### Computed substitution energy and gap between filled and empty levels of point defects in crystals that contain oxygen

The table gives substitution energy and gap between filled and empty levels of 17 point defects in crystals that contain oxygen. These are calculated values, obtained with PBEsol in the unnamed plane-wave code.

| crystal | crystal structure | defect | substitution energy (eV) | gap between filled and empty levels (eV) |
|---|---|---|---|---|
| Hf3SiO8 | Immm | Nb-doped, cell of 48 atoms | 0.1 | 0.000 |
| CaFe2Si4O12 | C2 | F-doped, cell of 38 atoms | -0.5 | 0.000 |
| ZrTiPb2O6 | Pmm2 | Tl-doped, cell of 40 atoms | 1.9 | 0.000 |
| ScZnAlO4 | R3m | Si-doped, cell of 28 atoms | 2.9 | 0.000 |
| AlGaO3 | R-3 | Co-doped, cell of 40 atoms | 3.5 | 0.000 |
| Mg2ZnO3 | P-3m1 | In-doped, cell of 48 atoms | 4.7 | 0.000 |
| SrSc2O4 | Cmcm | Y-doped, cell of 42 atoms | -0.6 | 0.000 |
| Hf2TiVO8 | Pm | Cl-doped, cell of 24 atoms | 2.5 | 0.067 |
| ScTaO4 | P2/c | Re-doped, cell of 24 atoms | 5.8 | 0.161 |
| MgTa2O6 | Pmn2_1 | N-doped, cell of 36 atoms | 5.3 | 0.511 |
| KClO3 | P2_1/m | Se-doped, cell of 40 atoms | -1.1 | 0.733 |
| MgZnO2 | Cm | Sn-doped, cell of 24 atoms | 1.7 | 0.946 |
| AlCuO2 | P6_3/mmc | Co-doped, cell of 32 atoms | 4.8 | 0.965 |
| PbTiO3 | P4mm | Sn-doped, cell of 40 atoms | 0.1 | 1.361 |
| ScVO4 | I4_1/amd | Ta-doped, cell of 36 atoms | -0.4 | 2.737 |
| Sr3V2O8 | R-3m | Ca-doped, cell of 52 atoms | 0.4 | 3.640 |
| NaAlO2 | R-3m | Ga-doped, cell of 64 atoms | 2.9 | 4.769 |

Grouped by whether they contain vanadium: mean gap between filled and empty levels is 2.148 eV for the 3 that do and 0.675 eV for those that do not. No clear link between the substitution energy and the gap between filled and empty levels appears in these results.